Calculated mean nearest-neighbour distance and minimum optical phonon frequency for crystals that contain zirconium

We ran PET-MAD-S 1.6+D3(BJ) calculations in UPET on 9 crystals that contain zirconium, and the table shows the resulting mean nearest-neighbour distance and minimum optical phonon frequency. Unlike the other columns, the mean atomic mass comes straight from the formula rather than from the calculations.

```
crystal       structure  mean nearest-neighbour distance (Å)  min. optical phonon at Γ (cm⁻¹)  mean atomic mass (u)
ZrHf3O8           P-42m                                2.058                               71                 62.89
ZrO2           P4_2/nmc                                2.070                               85                 41.07
ZrHfF8             C222                                2.104                              105                 42.17
Ba2ZrTiO6          Amm2                                2.122                               93                 50.97
ZrPbN2             P3m1                                2.128                               69                 81.61
ZrNF       half-Heusler                                2.234                              243                 41.41
ZrHfBr8              P2                                2.539                               35                 90.89
ZrSnSe3S             Cm                                2.646                               40                 79.82
ZrHf2Se6          P-31m                                2.667                               60                102.45
```

The minimum optical phonon frequency ranges from 35 cm⁻¹ for ZrHfBr8 up to 243 cm⁻¹ for ZrNF. There is a general tendency for the mean atomic mass to be lower in crystals whose minimum optical phonon frequency is higher, with some exceptions. ZrHfF8 and ZrO2 break the pattern: ZrHfF8 has the higher minimum optical phonon frequency of the two (105 cm⁻¹ versus 85 cm⁻¹), and still its mean atomic mass (42.17 u) is higher than that of ZrO2 (41.07 u).